Calculated elastic constant C13 and elastic constant C33 of crystals that contain tin

The table below lists the elastic constant C13 and elastic constant C33 of 9 crystals that contain tin. All values were calculated with MACE-MPA-0+D3(BJ) in MACE 0.3.16.

| crystal | structure | C13 (GPa) | C33 (GPa) |
|---|---|---|---|
| Sr3HfSnO7 | I4mm | 79.2 | 263.7 |
| MgZn3Si2Sn2O12 | R3 | 72.0 | 222.2 |
| ZnAl2SnO6 | P-3m1 | 77.3 | 137.8 |
| TiSnPb2O6 | P4mm | 79.7 | 128.7 |
| Al2CdSnO6 | P-3m1 | 105.0 | 99.1 |
| ZnSn7O8 | I4mm | 35.7 | 56.9 |
| Sn5Se2S8 | P3m1 | 10.2 | 36.1 |
| TiSn3Se5S3 | P3m1 | 8.0 | 28.4 |
| GeSn4Se10 | P-3m1 | 10.6 | 22.4 |

The lowest elastic constant C13 in this set, 8.0 GPa, belongs to TiSn3Se5S3, and the highest elastic constant C13, 105.0 GPa, belongs to Al2CdSnO6. When the crystals are compared in pairs, the one with the higher elastic constant C13 usually also has the higher elastic constant C33. The trend does not hold everywhere. Compared with MgZn3Si2Sn2O12, Al2CdSnO6 has a higher elastic constant C13 (105.0 GPa against 72.0 GPa), but its elastic constant C33 is lower (99.1 GPa against 222.2 GPa). Sr3HfSnO7 and TiSnPb2O6 have nearly the same elastic constant C13, 79.2 GPa and 79.7 GPa, but clearly different values of elastic constant C33: 263.7 GPa for Sr3HfSnO7 and 128.7 GPa for TiSnPb2O6.